**Data brief: band gaps of crystals that contain cadmium**

Below are band gaps of 10 crystals that contain cadmium. None of the values is measured. They were computed in FLEUR with PBE. All crystal structures come from an earlier relaxation with PBEsol. Mean atomic mass comes from the chemical formula, not from the calculations.

| crystal | structure | mean atomic mass (u) | band gap (eV) |
|---|---|---|---|
| MgCdAgSn | F-43m | 90.8 | 0.000 |
| Na2CdSn | P6_3/mmc | 69.3 | 0.000 |
| ZnCd2Pt | P4/mmm | 121.3 | 0.000 |
| HgCdTe2 | R3m | 142.1 | 0.000 |
| Mg2CdAs2 | P-4m2 | 62.2 | 0.000 |
| BaCdPF | P4/nmm | 74.9 | 1.146 |
| Mg2ZnCdS4 | C2/m | 44.3 | 1.332 |
| ZnCd2S3 | I-4m2 | 64.4 | 1.357 |
| CdAs2O6 | P-31m | 39.8 | 2.231 |
| MgCdHF3 | Cmcm | 32.5 | 4.312 |

The trend is negative. A higher mean atomic mass usually comes with a smaller band gap. Not every pair fits. For BaCdPF, the mean atomic mass is 74.9 u, higher than the 62.2 u of Mg2CdAs2. Its band gap of 1.146 eV is larger than the 0.000 eV of Mg2CdAs2.